**Table of density and lattice parameter a for crystals of space group P4mm**

For 9 crystals of space group P4mm I give here the density and lattice parameter a. The values come from my own calculations with revPBE, run in VASP 6.6.1. The column of mean atomic mass needs no calculation, since the formula fixes it.

| crystal | density (g/cm³) | a (Å) | mean atomic mass (u) |
|---|---|---|---|
| Hf2TaWN2 | 14.11 | 3.035 | 125 |
| Zr2TaWN2 | 10.57 | 3.050 | 96 |
| Ti2TaWN2 | 10.75 | 3.077 | 81 |
| TaWMo2N2 | 13.06 | 3.080 | 97 |
| Hf2Si2PBr | 7.70 | 3.560 | 87 |
| Hf2Si2PCl | 7.62 | 3.584 | 80 |
| Hf2Si2PI | 7.57 | 3.590 | 95 |
| CoBiO3 | 8.64 | 3.738 | 63 |
| ZrTaCu2 | 9.99 | 4.545 | 100 |

Where one crystal has a higher density than another, its lattice parameter a is usually smaller. ZrTaCu2 has a higher density than Hf2Si2PCl (9.99 g/cm³ against 7.62 g/cm³), yet its lattice parameter a is larger: 4.545 Å against 3.584 Å. I also find the tendency broken by TaWMo2N2 and Zr2TaWN2. The density of TaWMo2N2 is higher, 13.06 g/cm³ compared with 10.57 g/cm³ for Zr2TaWN2, but its lattice parameter a is larger, at 3.080 Å against 3.050 Å. I find the largest lattice parameter a for ZrTaCu2 and the smallest for Hf2TaWN2, at 4.545 Å and 3.035 Å respectively. In the series Ti2TaWN2 3.077 Å, Zr2TaWN2 3.050 Å, Hf2TaWN2 3.035 Å a single element is replaced by the next one down its group each time, and each replacement lowers the lattice parameter a. A mean lattice parameter a of 3.061 Å for the 4 crystals that contain tungsten stands against a mean of 3.803 Å for all others.

Because revPBE usually overestimates volumes slightly, the densities it gives are slightly too low.